Calculated values of band gap, density and effective hole mass for 13 crystals of space group Imm2 follow. Method: r2SCAN+D3(BJ), program: VASP. The mean atomic mass is derived from the composition alone, not from the calculations. Not all of these crystals need be possible to make. Calculations like these cannot tell, and some of the crystals exist only on paper.

```json
[
  {"crystal": "Mo2TeSe3", "mean atomic mass (u)": 92.74, "band gap (eV)": 0.859, "density (g/cm³)": 7.1, "hole mass (mₑ)": 1.09},
  {"crystal": "Ag2Bi2SO3", "mean atomic mass (u)": 89.22, "band gap (eV)": 0.487, "density (g/cm³)": 8.2, "hole mass (mₑ)": 0.19},
  {"crystal": "Mo2Se3S", "mean atomic mass (u)": 76.81, "band gap (eV)": 0.844, "density (g/cm³)": 6.4, "hole mass (mₑ)": 0.86},
  {"crystal": "W3MoS8", "mean atomic mass (u)": 75.33, "band gap (eV)": 1.043, "density (g/cm³)": 7.0, "hole mass (mₑ)": 0.67},
  {"crystal": "WMo3Se2S6", "mean atomic mass (u)": 68.50, "band gap (eV)": 0.804, "density (g/cm³)": 6.1, "hole mass (mₑ)": 0.76},
  {"crystal": "Li2Bi2SO3", "mean atomic mass (u)": 63.99, "band gap (eV)": 1.648, "density (g/cm³)": 5.7, "hole mass (mₑ)": 1.00},
  {"crystal": "Ga2SeS", "mean atomic mass (u)": 62.62, "band gap (eV)": 1.736, "density (g/cm³)": 4.5, "hole mass (mₑ)": 0.41},
  {"crystal": "WMo3S8", "mean atomic mass (u)": 60.68, "band gap (eV)": 1.014, "density (g/cm³)": 5.6, "hole mass (mₑ)": 0.71},
  {"crystal": "ZnCdSn2O4", "mean atomic mass (u)": 59.90, "band gap (eV)": 0.990, "density (g/cm³)": 6.1, "hole mass (mₑ)": 0.62},
  {"crystal": "VReMo2S8", "mean atomic mass (u)": 57.13, "band gap (eV)": 0.633, "density (g/cm³)": 5.4, "hole mass (mₑ)": 0.83},
  {"crystal": "AgNO2", "mean atomic mass (u)": 38.47, "band gap (eV)": 1.336, "density (g/cm³)": 4.9, "hole mass (mₑ)": 1.61},
  {"crystal": "GaB7N8", "mean atomic mass (u)": 16.09, "band gap (eV)": 1.555, "density (g/cm³)": 2.7, "hole mass (mₑ)": 0.79},
  {"crystal": "NaLiC2", "mean atomic mass (u)": 13.49, "band gap (eV)": 3.762, "density (g/cm³)": 1.5, "hole mass (mₑ)": 2.07}
]
```

As a rule, the entries with higher densities show smaller band gaps. W3MoS8 and VReMo2S8 go against this: W3MoS8 has the higher density (7.0 g/cm³ against 5.4 g/cm³), yet its band gap is larger, 1.043 eV against 0.633 eV. Of all entries, NaLiC2 reaches the largest band gap (3.762 eV), while Ag2Bi2SO3 has the smallest (0.487 eV).